Calculated mean nearest-neighbour distance and surface energy for films with (10-11) faces that contain oxygen

The table lists mean nearest-neighbour distance and surface energy for 11 films with (10-11) faces that contain oxygen. All values were calculated with rigid-ion Morse in LAMMPS 22 Jul 2025.

```
crystal,crystal structure,film,mean nearest-neighbour distance (Å),surface energy (J/m²)
CaSnO3(10-11),R-3,13.6 Å,2.0570,1.7
Sc2O3(10-11),R-3c,8.8 Å,2.0377,2.1
ZnSnO3(10-11),R-3,8.8 Å,1.9622,2.5
TiZnO3(10-11),R-3,12.5 Å,1.8741,1.7
ZrGe2O6(10-11),P-31m,12.4 Å,1.8615,2.0
TiNiO3(10-11),R-3,8.4 Å,1.8577,1.8
ZnGeO3(10-11),R-3,16.5 Å,1.8405,1.9
MgGeO3(10-11),R-3,8.2 Å,1.8240,1.9
TiO2(10-11),P3_121,3.9 Å,1.8204,1.1
Al2O3(10-11),R-3c,7.9 Å,1.7295,3.1
MgSiO3(10-11),R-3,8.0 Å,1.6853,1.7
```

Of all entries, CaSnO3(10-11) shows the largest mean nearest-neighbour distance (2.0570 Å) and MgSiO3(10-11) the smallest (1.6853 Å). No clear link between surface energy and mean nearest-neighbour distance appears here.